The following values of volume per atom and formation energy for 13 crystals of space group Cmmm are calculated, not measured. The calculations used LDA as implemented in Quantum ESPRESSO. No calculation is needed for the mean atomic mass, which is determined by the formula.

| crystal | volume per atom (Å³) | mean atomic mass (u) | formation energy (eV/atom) |
|---|---|---|---|
| SnSiO4 | 9.706 | 35 | -2.4369 |
| VRuO4 | 9.620 | 36 | -2.0710 |
| TiSi | 13.776 | 38 | -0.6307 |
| NbRuO4 | 10.808 | 43 | -2.1813 |
| Ga3InN4 | 9.933 | 48 | -0.2362 |
| Al3Cu5 | 11.961 | 50 | -0.2191 |
| ScHfNi4Si4 | 13.034 | 57 | -0.8562 |
| SrLaCu4Si4 | 16.232 | 59 | -0.5262 |
| ZrSi | 17.133 | 60 | -0.6436 |
| HfSnO4 | 12.076 | 60 | -2.9519 |
| Ni2CuRh | 11.160 | 71 | 0.0542 |
| LaYRu4Si4 | 16.453 | 74 | -0.9055 |
| HfSi | 16.573 | 103 | -0.5388 |

In terms of volume per atom, ZrSi comes top with 17.133 Å³ and VRuO4 bottom with 9.620 Å³. As a rule, though not always, a higher mean atomic mass comes with a larger volume per atom. The tendency does not hold for Ni2CuRh and TiSi. Although Ni2CuRh has a higher mean atomic mass (71 u, against 38 u for TiSi), its volume per atom of 11.160 Å³ is smaller than the 13.776 Å³ of TiSi. Moving one element down its group gives the series TiSi 13.776 Å³, ZrSi 17.133 Å³, HfSi 16.573 Å³. The volume per atom goes up at some steps and down at others.

With LDA, calculated volumes are typically slightly below measured values, and the densities correspondingly slightly above. Not all of these crystals need be possible to make. Calculations like these do not decide that, and some exist only on paper.